### Crystals of space group C2/m and their mean nearest-neighbour distance, band gap and density

This table covers 9 crystals of space group C2/m. It gives their mean nearest-neighbour distance, band gap and density, calculated with vdW-DF. The program was SIESTA 5.4.2. Unlike the other columns, the mean atomic mass follows from the formula.

<table>
<tr><th>crystal</th><th>mean nearest-neighbour distance (Å)</th><th>band gap (eV)</th><th>density (g/cm³)</th><th>mean atomic mass (u)</th></tr>
<tr><td>CaHfAu8Sb4</td><td>2.88</td><td>0.00</td><td>11.813</td><td>162.95</td></tr>
<tr><td>Mg6ZnCdO8</td><td>2.16</td><td>2.57</td><td>4.408</td><td>28.23</td></tr>
<tr><td>Li2Mn3SbO8</td><td>1.97</td><td>0.00</td><td>4.343</td><td>30.60</td></tr>
<tr><td>Li2NbMn3O8</td><td>1.95</td><td>0.00</td><td>4.133</td><td>28.54</td></tr>
<tr><td>Li2VMn3O8</td><td>1.93</td><td>0.00</td><td>4.011</td><td>25.54</td></tr>
<tr><td>Cu2P2O7</td><td>1.64</td><td>0.34</td><td>3.865</td><td>27.37</td></tr>
<tr><td>V2Mn2O7</td><td>1.81</td><td>0.60</td><td>3.712</td><td>29.43</td></tr>
<tr><td>Al2O3</td><td>1.81</td><td>4.59</td><td>3.436</td><td>20.39</td></tr>
<tr><td>MgV2O6</td><td>1.77</td><td>2.47</td><td>2.979</td><td>24.69</td></tr>
</table>

In most cases a larger mean nearest-neighbour distance goes with a higher density. This is a tendency, not a law. Not every pair fits. For Al2O3 the mean nearest-neighbour distance is 1.81 Å and the density is 3.436 g/cm³. For Cu2P2O7 they are 1.64 Å and 3.865 g/cm³. The density of Al2O3 is lower, although its mean nearest-neighbour distance is larger. The mean nearest-neighbour distance ranges from 1.64 Å for Cu2P2O7 to 2.88 Å for CaHfAu8Sb4.